I calculated the outward shift of the neighbours, maximum shift of a host atom, defect formation energy and gap between filled and empty levels of 8 tungsten vacancies with r2SCAN, using the unnamed plane-wave code, and collect the results in the table below.

| crystal | crystal structure | defect | mean outward shift of neighbours (Å) | max. shift of a host atom (Å) | defect formation energy (eV) | gap between filled and empty levels (eV) |
|---|---|---|---|---|---|---|
| SrW2O6 | C2/m | W vacancy, cell of 26 atoms | 0.137 | 0.459 | 0.09 | 3.955 |
| WSi2 | P6_222 | W vacancy, cell of 26 atoms | −0.056 | 0.119 | 2.22 | 0.000 |
| WMo2Si6 | C222 | W vacancy, cell of 35 atoms | −0.074 | 0.121 | 2.74 | 0.000 |
| WSeS | – | W vacancy, sheet, cell of 35 atoms | 0.053 | 0.127 | 5.98 | 0.276 |
| W2MoSeS5 | – | W vacancy (next to 5 S and 1 Se), sheet, cell of 26 atoms | 0.035 | 0.225 | 6.71 | 0.169 |
| GaCuW2O8 | P2 | W vacancy (6-fold site), cell of 23 atoms | 0.190 | 0.363 | 12.21 | 0.334 |
| NaInW2O8 | P2 | W vacancy (4-fold site), cell of 23 atoms | −0.197 | 1.195 | 13.24 | 3.228 |
| MgZnW2O8 | P2 | W vacancy (site 2 of 2), cell of 23 atoms | 0.194 | 0.400 | 17.96 | 0.000 |

The 4 crystals that contain oxygen have a mean gap between filled and empty levels of 1.879 eV, compared with 0.111 eV for the remaining ones. I observe a general tendency for the gap between filled and empty levels to be larger in crystals whose maximum shift of a host atom is larger, with some exceptions. I find a departure from this tendency in the W vacancy in MgZnW2O8 and the W vacancy in WSeS. The maximum shift of a host atom is 0.400 Å for the W vacancy in MgZnW2O8 and 0.127 Å for the W vacancy in WSeS, so it is larger for the W vacancy in MgZnW2O8, yet the gap between filled and empty levels of the W vacancy in MgZnW2O8, 0.000 eV, is smaller than the 0.276 eV of the W vacancy in WSeS. Each defect is treated as neutral, and atoms exchanged in forming it are referred to the pure elements.